# Data on ionisation energy, band gap, electron affinity and surface energy for films with (11-20) faces that contain phosphorus

Values of ionisation energy, band gap, electron affinity and surface energy are given for 11 films with (11-20) faces that contain phosphorus. All were calculated with PBEsol in ABINIT.

| crystal | crystal structure | film | ionisation energy (eV) | band gap (eV) | electron affinity (eV) | surface energy (J/m²) |
|---|---|---|---|---|---|---|
| Ga3As2P(11-20) | P3m1 | 7.9 Å | 5.082 | 0.97 | 4.11 | 0.72 |
| Ga5As3P2(11-20) | R3m | 7.9 Å | 5.109 | 0.98 | 4.13 | 0.73 |
| AlBP2(11-20) | R3m | 3.5 Å | 5.694 | 1.54 | 4.16 | 0.65 |
| AlGa2In2P5(11-20) | R3m | 7.9 Å | 5.393 | 1.23 | 4.17 | 0.74 |
| AlGaSbP(11-20) | P3m1 | 4.1 Å | 5.477 | 1.55 | 3.93 | 0.46 |
| Al2AsP(11-20) | R3m | 5.9 Å | 5.469 | 0.27 | 5.20 | 0.94 |
| GaP(11-20) | wurtzite | 15.3 Å | 5.276 | 1.31 | 3.96 | 0.79 |
| GaInP2(11-20) | R3m | 8.0 Å | 5.317 | 1.25 | 4.07 | 0.70 |
| Al2GaP3(11-20) | P3m1 | 9.7 Å | 5.589 | 0.88 | 4.71 | 0.96 |
| K4HgP2(11-20) | R-3m | 11.2 Å | 2.721 | 0.65 | 2.07 | 0.30 |
| Ga5As2P3(11-20) | R3m | 7.8 Å | 5.189 | 1.02 | 4.17 | 0.77 |

K4HgP2(11-20) has the lowest surface energy in the table, at 0.30 J/m². The highest surface energy, 0.96 J/m², is found for Al2GaP3(11-20). A higher surface energy mostly goes with a larger electron affinity in this set. Against the trend, GaP(11-20), although its surface energy (0.79 J/m²) is higher than that of AlBP2(11-20) (0.65 J/m²), has an electron affinity of 3.96 eV, which is smaller than the 4.16 eV of AlBP2(11-20).